# Table of formation energy, density and volume per atom for crystals of space group Pmmm

I calculated the formation energy, density and volume per atom of 10 crystals of space group Pmmm with PBE, using VASP, and the values are collected in the table below. Unlike the other columns, the mean atomic mass needs no calculation. The formula determines it.

| crystal | formation energy (eV/atom) | density (g/cm³) | mean atomic mass (u) | volume per atom (Å³) |
|---|---|---|---|---|
| ZnAlCuBi2 | 0.29 | 7.968 | 114.8 | 23.918 |
| Zr3HfSe8 | -1.01 | 6.347 | 90.3 | 23.632 |
| Ta3As5 | -0.06 | 11.021 | 114.7 | 17.280 |
| LiTa2Au | 0.22 | 13.982 | 141.5 | 16.799 |
| ZrTi2VSi4 | -0.44 | 4.820 | 43.8 | 15.083 |
| Al7Co4Pt | -0.41 | 5.692 | 51.6 | 15.066 |
| Ti3VSi2Ge2 | -0.40 | 5.460 | 49.5 | 15.052 |
| TiTaCu2 | 0.05 | 10.028 | 89.0 | 14.733 |
| YSc2N3 | -1.79 | 4.828 | 36.8 | 12.659 |
| NaAg3H4 | 0.23 | 6.439 | 43.8 | 11.303 |

I see a general trend: a larger volume per atom usually comes with a higher mean atomic mass. One case that goes against this is ZrTi2VSi4 and TiTaCu2: ZrTi2VSi4 has the larger volume per atom of the two (15.083 Å³ against 14.733 Å³), yet its mean atomic mass of 43.8 u is lower than the 89.0 u of TiTaCu2.

A further case is Zr3HfSe8 compared with LiTa2Au. With 23.632 Å³ against 16.799 Å³, Zr3HfSe8 has a larger volume per atom, though its mean atomic mass is lower, at 90.3 u for Zr3HfSe8 and 141.5 u for LiTa2Au. The spread in volume per atom is set by ZnAlCuBi2, at 23.918 Å³, and NaAg3H4, at 11.303 Å³.